## Calculated longitudinal speed of sound, elastic constant C33 and elastic constant C13 for crystals of space group P4/mmm

The table below holds longitudinal speed of sound, elastic constant C33 and elastic constant C13 for 12 crystals of space group P4/mmm. All values were calculated with LDA using GPAW 26.7.0.

```
crystal    longitudinal speed of sound (km/s)  C33 (GPa)  C13 (GPa)
ZrVC2                                    8.96      608.9      112.3
YScN2                                    8.60      413.1       94.6
ZrTaCN                                   7.28      674.9      119.7
HfNbN2                                   6.87      707.2      131.7
HfTaC2                                   6.64      721.3      118.3
Sr2ZrPbO6                                6.30      313.3       80.9
Al2CoIr                                  6.20      370.0      164.7
NbRhIr2                                  6.04      538.9      240.3
VIr                                      5.74      460.7      245.8
Mg3ZnSe4                                 5.26      138.1       40.9
Ta3Nb                                    4.35      296.7      166.5
Hg2Pd                                    3.24      173.4       96.6
```

In most rows a higher longitudinal speed of sound goes with a higher elastic constant C33. Counterexample: longitudinal speed of sound of ZrVC2 is higher than that of HfTaC2 (8.96 km/s, 6.64 km/s), yet the elastic constant C33 of ZrVC2 is lower (608.9 GPa, 721.3 GPa).